For 14 crystals of three elements, we calculated the bulk modulus, Poisson's ratio and density with PBEsol, running VASP 6.6.1. Here is what came out.

```
crystal          structure  bulk modulus (GPa)  Poisson's ratio  density (g/cm³)
K4H3F                Pm-3m                18.6            0.219            1.782
K2GeF6               P-3m1                30.1            0.313            3.452
Rb4BrF3              Pm-3m                20.4            0.278            3.489
Si5Ge2C              P-42m               103.5            0.237            3.498
Sc2AlN3               C2/c               220.8            0.207            4.257
Mg2AlPd              F-43m                87.6            0.354            4.611
Al2BSb3               P3m1                61.5            0.270            4.668
BaTiTe3               P3m1                42.2            0.334            5.827
CaFe2As2            I4/mmm               104.0            0.235            6.341
NaTaO3    cubic perovskite               207.5            0.263            6.791
NbCoGe        half-Heusler               198.6            0.274            8.311
YNiBi         half-Heusler                90.5            0.246            9.078
TaNbB2              P4/mmm               259.0            0.231           10.290
NiPtMo2               Pmm2               283.7            0.307           13.289
```

At the top end of the density column is NiPtMo2 (13.289 g/cm³), and at the bottom end is K4H3F (1.782 g/cm³). On the whole, the density follows the bulk modulus upward, although some crystals may not fit the trend. Compare Sc2AlN3 with YNiBi. The bulk modulus is higher for Sc2AlN3 (220.8 GPa against 90.5 GPa), but the density of Sc2AlN3 is lower (4.257 g/cm³ against 9.078 g/cm³). The same happens with Si5Ge2C and BaTiTe3. At 103.5 GPa, Si5Ge2C has the higher bulk modulus (42.2 GPa for BaTiTe3), and still its density of 3.498 g/cm³ is lower than the 5.827 g/cm³ found for BaTiTe3. Averaged over the 3 crystals that contain fluorine, the density is 2.908 g/cm³. The other crystals average 6.996 g/cm³.